### Crystals of three elements, calculated formation energies

For 13 crystals of three elements, formation energies were calculated with PBE, using SIESTA. Unlike the other columns, mean atomic mass needs no calculation beyond the formula.

| crystal | structure | mean atomic mass (u) | formation energy (eV/atom) |
|---|---|---|---|
| Si5SnC2 | P-42m | 35.39 | 0.41 |
| Si3GeSn2 | Imm2 | 65.72 | 0.13 |
| NiPtRu2 | C2/m | 113.98 | 0.10 |
| CoNi2Ru | Cc | 69.35 | 0.10 |
| WSiGe | Pm | 94.85 | -0.07 |
| Ga2AsN | P3m1 | 57.09 | -0.12 |
| LaOs4As12 | Im-3 | 105.82 | -0.28 |
| Sn5Se3S2 | R-3m | 89.46 | -0.48 |
| La2Al2I | P6_3/mmc | 91.74 | -0.88 |
| ZrNiP2 | P4/nmm | 52.97 | -0.98 |
| Nb7MoN8 | Pmm2 | 53.65 | -1.22 |
| TiTaN2 | P4/mmm | 64.21 | -1.54 |
| BaHCl | P4/nmm | 57.93 | -1.81 |

No clear trend links the formation energy to the mean atomic mass in these crystals. Averaged over the 3 crystals that contain silicon, the formation energy is 0.16 eV/atom. The remaining crystals average -0.71 eV/atom.